# Gap between filled and empty levels and maximum atomic spin moment, computed for point defects in crystals that contain potassium

The table lists gap between filled and empty levels and maximum atomic spin moment for 10 point defects in crystals that contain potassium. All values were calculated at the HSE06@PBE level with GPAW. Structure relaxation was carried out with PBE prior to the calculations reported here.

| crystal | crystal structure | defect | gap between filled and empty levels (eV) | max. spin moment of an atom (μB) |
|---|---|---|---|---|
| K2TaNbO6 | P4/mmm | Ru-doped, cell of 40 atoms | 2.0 | 1.772 |
| KAlMo2O8 | P-3m1 | Mo interstitial, cell of 37 atoms | 1.3 | 1.664 |
| KNbF6 | P4_2/mcm | Mo-doped, cell of 32 atoms | 2.2 | 0.819 |
| KNaGeF6 | F-43m | 16.7% O | 3.6 | 0.524 |
| KNaBr2F8 | I422 | Li interstitial, cell of 25 atoms | 2.4 | 0.392 |
| KAuF4 | I4/mcm | F interstitial, cell of 25 atoms | 2.3 | 0.370 |
| KLiTa2O6 | Pmm2 | Ta vacancy, cell of 29 atoms | 2.5 | 0.307 |
| K2Te | Immm | Sb-doped, +1% biaxial strain in the (110) plane, cell of 24 atoms | 0.8 | 0.251 |
| K2NaCl3 | P-3m1 | H interstitial, cell of 25 atoms | 3.6 | 0.236 |
| K4ZnAs2 | R-3m | As-on-Zn antisite, cell of 28 atoms | 1.0 | 0.132 |

Maximum atomic spin moment and gap between filled and empty levels show no clear relation in this table. For the 3 entries that contain oxygen, the mean maximum atomic spin moment is 1.248 μB. It is 0.389 μB for all other entries.